Elastic constant C44, Young's modulus and volume per atom of crystals that contain nitrogen

Calculations with SevenNet-l3i5 in SevenNet gave the elastic constant C44, Young's modulus and volume per atom of 15 crystals that contain nitrogen shown in the table. Mean atomic masses are obtained from the formulas and are independent of the calculations.

| crystal | structure | mean atomic mass (u) | C44 (GPa) | Young's modulus (GPa) | volume per atom (Å³) |
|---|---|---|---|---|---|
| TiNbN2 | P3m1 | 42 | 41.6 | 112 | 12.88 |
| Y4AlN5 | R-3m | 45 | 95.0 | 198 | 13.59 |
| W2MoN3 | P-6m2 | 84 | 69.8 | 272 | 10.40 |
| Sn3N4 | P31c | 59 | 39.2 | 111 | 17.53 |
| Zr4AlN3 | P6_3/mmc | 54 | 73.4 | 204 | 14.49 |
| Ta2NbN3 | R32 | 83 | 184.8 | 486 | 11.00 |
| Ta3V3C2N | P3 | 82 | 93.1 | 225 | 12.38 |
| TaMoN | P3m1 | 97 | 71.6 | 195 | 12.77 |
| V2N | I4_1/amd | 39 | 94.8 | 279 | 10.49 |
| Ta2VN3 | R32 | 76 | 115.4 | 326 | 10.37 |
| Ti3AlN2 | P6_3/mmc | 33 | 88.5 | 251 | 11.99 |
| Zr2NO | R-3m | 53 | 87.1 | 214 | 12.33 |
| Si3N4 | I-43d | 20 | 209.3 | 377 | 9.75 |
| AlN | rock salt | 20 | 272.5 | 433 | 8.39 |
| Cd3BN3 | P4/mmm | 56 | 16.8 | 68 | 14.08 |

Young's modulus and elastic constant C44 tend to rise together across the table. The tendency does not hold for W2MoN3 compared with Y4AlN5. Although W2MoN3 has the higher Young's modulus (272 GPa, against 198 GPa for Y4AlN5), its elastic constant C44 of 69.8 GPa is lower than the 95.0 GPa of Y4AlN5. Elastic constant C44: maximum 272.5 GPa for AlN, minimum 16.8 GPa for Cd3BN3.